The table below lists the mean nearest-neighbour distance and maximum atomic spin moment of 9 films that contain vanadium. All values were calculated with PBEsol in GPAW.

| crystal | crystal structure | film | mean nearest-neighbour distance (Å) | max. spin moment of an atom (μB) |
|---|---|---|---|---|
| VCr2O6(001) | P4_2/mnm | 12.8 Å | 1.837 | 2.176 |
| V5Se2O8(100) | – | 11 Å, Se at the surface | 1.918 | 1.282 |
| VMnSi2(100) | P2_1 | 4.6 Å | 2.222 | 0.000 |
| VAlFeCo(110) | F-43m | 8.0 Å | 2.358 | 0.609 |
| VPtSi(10-10) | P6_3/mmc | 7.3 Å | 2.363 | 0.000 |
| VPt4Si2Ge(001) | – | 7 Å, V at the surface | 2.406 | 1.923 |
| TiVFe2(110) | P4/mmm | 6.1 Å | 2.411 | 0.209 |
| VGe2(0001) | P6_222 | 8.8 Å | 2.526 | 1.205 |
| TiVGe4(110) | F222 | 8.5 Å | 2.527 | 1.272 |

The largest mean nearest-neighbour distance in the table was found for TiVGe4(110) (2.527 Å), the smallest for VCr2O6(001) (1.837 Å). Within this set of crystals, the mean nearest-neighbour distance and the maximum atomic spin moment showed no clear connection. With values of mean nearest-neighbour distance of 2.406 Å and 2.411 Å, VPt4Si2Ge(001) and TiVFe2(110) were almost alike in this respect, yet their maximum atomic spin moment was clearly different: 1.923 μB for VPt4Si2Ge(001) and 0.209 μB for TiVFe2(110).